The table lists the formation energy, Fermi velocity and density of states near the Fermi level of 10 crystals that contain palladium, calculated with AM05 in VASP.

```
crystal   structure  formation energy (eV/atom)  mean Fermi velocity (×10⁵ m/s)  DOS within 0.2 eV of the Fermi level (states/eV per atom)
AuPd           R-3m                       −0.06                            4.89                                                        0.7
Ga2PdPt      P4/mmm                       −0.57                            8.30                                                        0.3
CoNi2Pd       F-43m                        0.17                            2.02                                                        1.5
Pd2SiGe      P4/mmm                       −0.40                            6.99                                                        0.4
Au2Pd        I4/mmm                       −0.06                            9.20                                                        0.3
YPd3     Cu3Au type                       −0.84                            4.05                                                        0.6
CuPd3          Pmmm                       −0.04                            2.39                                                        1.4
TiPd           Pmma                       −0.55                            2.90                                                        1.2
AgPd           Pmmn                       −0.03                            4.23                                                        0.6
AlPd           R-3m                       −0.73                            9.68                                                        0.3
```

The highest Fermi velocity in the table is found for AlPd, with 9.68 ×10⁵ m/s. The lowest Fermi velocity is that of CoNi2Pd, with 2.02 ×10⁵ m/s. For most pairs of crystals in the table, the one with the higher Fermi velocity has the lower density of states near the Fermi level. One deviation concerns AuPd and YPd3: with 4.89 ×10⁵ m/s against 4.05 ×10⁵ m/s, AuPd has the higher Fermi velocity, yet its density of states near the Fermi level, 0.7 states/eV per atom, is higher than the 0.6 states/eV per atom of YPd3.